# Mean nearest-neighbour distance and surface energy of films that contain antimony

The mean nearest-neighbour distance and surface energy of 14 films that contain antimony were calculated with PET-OMat-S in UPET and are gathered in the table that follows.

```
crystal          crystal structure   film  mean nearest-neighbour distance (Å)  surface energy (J/m²)
InSb(110)              zinc blende  6.9 Å                                2.871                   0.36
SrZn2Sb2(11-20)              P-3m1  4.6 Å                                2.793                   0.34
Ge2Sb2Te5(010)                  Cm  6.1 Å                                2.787                   0.06
GeSb(001)                rock salt  5.7 Å                                2.721                   0.15
InPd2Sb(100)                  Pmma  7.9 Å                                2.715                   0.45
AlSb(110)              zinc blende  8.7 Å                                2.685                   0.54
AlGa4Sb5(100)                 Imm2  8.8 Å                                2.682                   0.47
GaAlSb2(11-20)                P3m1  6.6 Å                                2.673                   0.46
Ga2SbP(11-20)                 R-3m  5.6 Å                                2.594                   0.46
Ga3Sb2P(11-20)                P3m1  6.3 Å                                2.526                   0.45
InNi2Sb(010)                Pmn2_1  6.1 Å                                2.516                   0.80
NiCuSb2(10-10)               P-3m1  7.0 Å                                2.514                   0.67
Al2SbAs(11-20)                P3m1  6.3 Å                                2.511                   0.52
PbSbClO2(100)                 Cmcm  8.5 Å                                2.328                   0.53
```

Sorting the table by surface energy shows the mean nearest-neighbour distance changing in the opposite direction in most cases, if not in all. Compare AlSb(110) with Ga3Sb2P(11-20). The former has the higher surface energy, 0.54 J/m² against 0.45 J/m², but its mean nearest-neighbour distance is larger, 2.685 Å against 2.526 Å. Of the crystals in the table, InNi2Sb(010) has the highest surface energy, at 0.80 J/m², and Ge2Sb2Te5(010) has the lowest, at 0.06 J/m².